**C-axis phonon-limited resistivity at 300 K, mean nearest-neighbour distance and electron–phonon coupling constant of selected crystals that contain tungsten**

Using the unnamed code at the r2SCAN level, the c-axis phonon-limited resistivity at 300 K, mean nearest-neighbour distance and electron–phonon coupling constant were obtained for 8 crystals that contain tungsten. They are listed below.

```
crystal,structure,c-axis phonon-limited resistivity at 300 K (μΩ cm),mean nearest-neighbour distance (Å),electron–phonon coupling λ
TaNb2W5,I4/mmm,4.0,2.78,0.2
W2Mo,I4/mmm,5.6,2.74,0.3
WMoSiC,P3m1,15.0,2.29,0.3
NbWCN,P3m1,33.1,2.19,0.4
TaW2CN2,P-6m2,16.8,2.20,0.4
NiW,P4/mmm,19.4,2.64,0.5
Ta2W,P-3m1,14.2,2.79,0.6
TiW2N3,P-6m2,60.8,2.15,0.7
```

The extremes of mean nearest-neighbour distance are Ta2W with 2.79 Å and TiW2N3 with 2.15 Å. On the whole, the c-axis phonon-limited resistivity at 300 K is lower where the mean nearest-neighbour distance is larger. NiW and WMoSiC go against this: NiW has the larger mean nearest-neighbour distance (2.64 Å against 2.29 Å), yet its c-axis phonon-limited resistivity at 300 K is higher (19.4 μΩ cm against 15.0 μΩ cm).